# Computed density and lattice parameter a of crystals of space group P4mm that contain silver

The data cover 7 crystals of space group P4mm that contain silver. Their density and lattice parameter a were computed in VASP at the r2SCAN level. The mean atomic mass is not a result of the calculations. It follows from the formula.

\begin{tabular}{lrrr}
\hline
crystal & mean atomic mass (u) & density (g/cm³) & a (Å) \\
\hline
AgNbO3 & 49.8 & 6.6 & 3.936 \\
AgSn & 113.3 & 8.6 & 3.341 \\
Ti2Nb2Cu5Ag & 70.7 & 8.0 & 3.224 \\
In5CuAgSn & 108.0 & 7.9 & 3.189 \\
In4Ag3Sn & 112.7 & 8.5 & 3.160 \\
InAg & 111.3 & 8.9 & 3.104 \\
NiCu2Ag & 73.4 & 9.6 & 2.724 \\
\hline
\end{tabular}

Among these crystals, the lattice parameter a is largest for AgNbO3 (3.936 Å). It is smallest for NiCu2Ag (2.724 Å). The lattice parameter a and the density tend to move in opposite directions. Where the lattice parameter a is larger, the density is mostly lower.

Against the trend, the density of AgSn is higher than that of In5CuAgSn, at 8.6 g/cm³ against 7.9 g/cm³. This holds although the lattice parameter a of AgSn is larger, at 3.341 Å against 3.189 Å. For the 3 crystals that contain copper, the lattice parameter a averages 3.046 Å. For all others it averages 3.385 Å.